### Table of density of states near the Fermi level and work function for films with (110) faces

The table lists the density of states near the Fermi level and work function of 7 films with (110) faces, calculated with rMS-RPBEl in VASP. Structural relaxation had been carried out beforehand with r2SCAN.

| crystal | crystal structure | film | DOS within 0.2 eV of the Fermi level (states/eV per atom) | work function (eV) |
|---|---|---|---|---|
| VO2(110) | rutile | 12.8 Å | 0.28 | 5.36 |
| FeSi(110) | CsCl type | 13.5 Å | 0.29 | 4.83 |
| Ag4TeSe5(110) | I4/m | 18.5 Å | 0.48 | 4.67 |
| TiSi2(110) | Fddd | 8.2 Å | 0.54 | 3.80 |
| Mn2Al(110) | I4/mmm | 9.7 Å | 0.83 | 4.70 |
| Ta8Au(110) | I4/mmm | 20.4 Å | 0.91 | 4.65 |
| Nb8In(110) | I4/mmm | 13.9 Å | 1.13 | 4.35 |

The density of states near the Fermi level tends to fall as the work function rises. The tendency does not hold for Ta8Au(110) and TiSi2(110). Although Ta8Au(110) has the larger work function of the two (4.65 eV, 3.80 eV), its density of states near the Fermi level of 0.91 states/eV per atom is higher than the 0.54 states/eV per atom of TiSi2(110). The highest density of states near the Fermi level belongs to Nb8In(110) (1.13 states/eV per atom) and the lowest to VO2(110) (0.28 states/eV per atom). The work function hardly differs between Ag4TeSe5(110) and Ta8Au(110) (4.67 eV, 4.65 eV), while the density of states near the Fermi level does: 0.48 states/eV per atom against 0.91 states/eV per atom.